Calculated distance to the site's neighbours and change in volume per atom for point defects in crystals that contain tellurium

Listed below are 13 point defects in crystals that contain tellurium together with their distance to the site's neighbours and change in volume per atom. All values were obtained from PBE+D3(BJ) calculations performed in GPAW.

```
crystal      crystal structure                                            defect  mean distance to neighbours (Å)  change in volume (%)
Sb4Te3Se3                   Pm                                          16.7% Cl                           2.9108                  0.87
Mo2TeSe2S                 P3m1                                          12.5% As                           2.5158                 -1.00
MoTeSe                    Pmma                        Bi-doped, cell of 24 atoms                           2.9288                  4.43
Ga4TeSe3                  P3m1                        Bi-doped, cell of 32 atoms                           2.7402                 -0.20
Ga2Tl2TeSe3               P3m1                        Zn-doped, cell of 32 atoms                           2.5259                 -2.02
NbWTe2Se2                 P3m1                         I-doped, cell of 36 atoms                           2.7692                 -0.20
Mo2TeSe3                  Pmm2                                          16.7% As                           2.5381                 -2.28
Hf2TeSe3                 P-3m1                                            25% Nb                           2.6860                 -4.86
Te                      P3_221   11.1% I, +1% biaxial strain in the (0001) plane                           3.3000                 -0.43
Ga4Te2SeS                 P3m1                                          12.5% Si                           2.5940                 -0.96
Ga3InTe4                  P3m1                        Fe-doped, cell of 32 atoms                           2.5586                 -1.24
Nb2TeSe3                  P3m1  16.7% Sb, +1% biaxial strain in the (0001) plane                           2.9011                  0.65
GaInTeSe                 P-6m2                         S-doped, cell of 32 atoms                           2.5341                 -1.52
```

Within the table, the distance to the site's neighbours is largest for Te with 11.1% I, at 3.3000 Å, and smallest for Mo2TeSe2S with 12.5% As, at 2.5158 Å. Crystals with a larger change in volume per atom tend to have a larger distance to the site's neighbours as well, although the relation is not strict. The tendency does not hold for Mo2TeSe2S with 12.5% As and Hf2TeSe3 with 25% Nb. Although the change in volume per atom of Mo2TeSe2S with 12.5% As is larger (-1.00 % compared with -4.86 %), its distance to the site's neighbours, 2.5158 Å, is smaller than that of Hf2TeSe3 with 25% Nb, 2.6860 Å.